The table lists formation energy, density and mean nearest-neighbour distance for 16 crystals of two elements, calculated with PET-MAD-S 1.6 in UPET. The mean atomic mass is fixed by the formula and is not a result of the runs.

| crystal | formation energy (eV/atom) | mean atomic mass (u) | density (g/cm³) | mean nearest-neighbour distance (Å) |
|---|---|---|---|---|
| CaAl2 (cubic Laves) | -0.362 | 31 | 2.4 | 2.99 |
| AlCu (WC type) | -0.130 | 45 | 5.6 | 2.57 |
| NbN (rock salt) | -1.129 | 53 | 8.2 | 2.21 |
| Si11Sn5 (Pm) | 0.177 | 56 | 3.9 | 2.44 |
| Ca2Sb (I4/mmm) | -1.057 | 67 | 3.6 | 3.21 |
| Cd3Cu5 (Pmm2) | 0.134 | 82 | 9.1 | 2.63 |
| InAs (Immm) | -0.143 | 95 | 6.9 | 2.84 |
| TaN (rock salt) | -0.980 | 97 | 15.3 | 2.20 |
| In3Cu (P6_3/mmc) | 0.155 | 102 | 7.5 | 2.79 |
| MgTl (CsCl type) | -0.048 | 114 | 7.9 | 3.15 |
| Nb3Au (Cmmm) | -0.074 | 119 | 11.0 | 2.82 |
| PtRu3 (Pmmm) | 0.065 | 125 | 14.8 | 2.63 |
| ZrPb (Pnma) | -0.169 | 149 | 10.1 | 2.95 |
| CuAu3 (Cu3Au type) | -0.011 | 164 | 16.7 | 2.84 |
| AgAu2 (P-3m1) | -0.034 | 167 | 15.7 | 2.91 |
| PbBi (R-3m) | 0.111 | 208 | 10.9 | 3.53 |

Density tends to be higher where mean atomic mass is higher. Compare ZrPb and TaN. ZrPb has a higher mean atomic mass (149 u vs 97 u), but its density is lower: 10.1 g/cm³ vs 15.3 g/cm³. The lower density of ZrPb comes from a larger volume per atom (24.62 Å³, against 10.61 Å³ for TaN), which more than makes up for its heavier atoms. The same holds for InAs and NbN, with 95 u and 53 u for mean atomic mass, and 6.9 g/cm³ and 8.2 g/cm³ for density. So InAs combines the higher mean atomic mass with the lower density. InAs is less dense than NbN despite its heavier atoms. They take up more room: 22.99 Å³ per atom against 10.79 Å³. The 3 crystals that contain gold have a mean density of 14.5 g/cm³, the rest 8.2 g/cm³.